**Germanium-doped crystals that contain silicon and their gap between filled and empty levels, distance to the site's neighbours, change in volume per atom and substitution energy**

We used the unnamed code with PBE to calculate the gap between filled and empty levels, distance to the site's neighbours, change in volume per atom and substitution energy of 6 germanium-doped crystals that contain silicon. The table shows the values.

| crystal | crystal structure | defect | gap between filled and empty levels (eV) | mean distance to neighbours (Å) | change in volume (%) | substitution energy (eV) |
|---|---|---|---|---|---|---|
| SiSn | R3m | Ge-doped, cell of 30 atoms | 0.2 | 2.67 | 0.45 | -0.22 |
| SrSi2 | P4_132 | Ge-doped, cell of 24 atoms | 0.0 | 2.48 | 0.71 | -0.08 |
| ZnSiN2 | P3m1 | Ge-doped, cell of 36 atoms | 0.0 | 2.25 | 5.28 | 3.76 |
| Si2N2O | Cmc2_1 | Ge-doped, cell of 40 atoms | 0.9 | 2.24 | 2.62 | 6.62 |
| Si4SnC5 | R3m | Ge-doped, cell of 40 atoms | 1.1 | 2.00 | 0.74 | 1.21 |
| Si3Se2O4 | C2 | Ge-doped, cell of 27 atoms | 1.6 | 1.81 | 0.92 | 1.77 |

The distance to the site's neighbours tends to be smaller in crystals whose gap between filled and empty levels is larger. Compare Ge-doped SiSn and Ge-doped ZnSiN2. The gap between filled and empty levels is 0.2 eV for Ge-doped SiSn and 0.0 eV for Ge-doped ZnSiN2. The distance to the site's neighbours of Ge-doped SiSn, 2.67 Å, is nevertheless larger than that of Ge-doped ZnSiN2, 2.25 Å.

Defect energies are given for neutral defects, with atoms exchanged with the pure elements.